Results for elemental crystals: density and volume per atom

Below are 10 elemental crystals. For each, the density and volume per atom were calculated. The calculations used PBE+D2 in JDFTx 1.7.0.

| crystal | density (g/cm³) | volume per atom (Å³) |
|---|---|---|
| Cl (Cmce) | 2.1 | 28.51 |
| Se (P3_121) | 4.8 | 27.55 |
| Sc (hcp) | 3.1 | 24.30 |
| As (R-3m) | 5.9 | 20.98 |
| Mg (hcp) | 1.9 | 20.90 |
| Ge (I4_1/amd) | 6.5 | 18.51 |
| Al (fcc) | 2.8 | 16.11 |
| Re (hcp) | 21.7 | 14.27 |
| Os (hcp) | 23.2 | 13.62 |
| Be (hcp) | 1.9 | 7.73 |

No clear trend links the volume per atom to the density in these crystals. Mean atomic mass over volume per atom gives the density. The units are u and Å³. A factor of 1.6605 converts the result to g/cm³.